The following table holds the density and band gap of 7 crystals of space group Cmcm that contain arsenic. The values come from calculations in Quantum ESPRESSO with PBE. Unlike the other columns, the mean atomic mass comes directly from the formula.

| crystal | density (g/cm³) | mean atomic mass (u) | band gap (eV) |
|---|---|---|---|
| K2LiAs | 2.153 | 40.01 | 0.7 |
| K4As3 | 2.654 | 54.45 | 0.0 |
| K2CuAs | 3.150 | 54.17 | 1.1 |
| K2AgAs | 3.511 | 65.25 | 1.1 |
| Ti2As2O | 3.712 | 52.32 | 0.0 |
| Ba4BiAs | 5.430 | 138.87 | 0.0 |
| Na2PtAs2 | 5.653 | 78.18 | 0.0 |

Crystals with a higher mean atomic mass tend to have a higher density. Compared with Ti2As2O, K4As3 has a higher mean atomic mass (54.45 u against 52.32 u) but a density that is lower (2.654 g/cm³ against 3.712 g/cm³). This pair runs against the tendency. The comparison of K4As3 and Ti2As2O is decided by volume per atom. The atoms of K4As3 take up 34.1 Å³ each, those of Ti2As2O 23.4 Å³. Dividing the mean atomic mass by these volumes gives K4As3 the lower density, although its atoms are heavier.

With PBE, calculated volumes are usually a little too large, which makes the densities a little too low.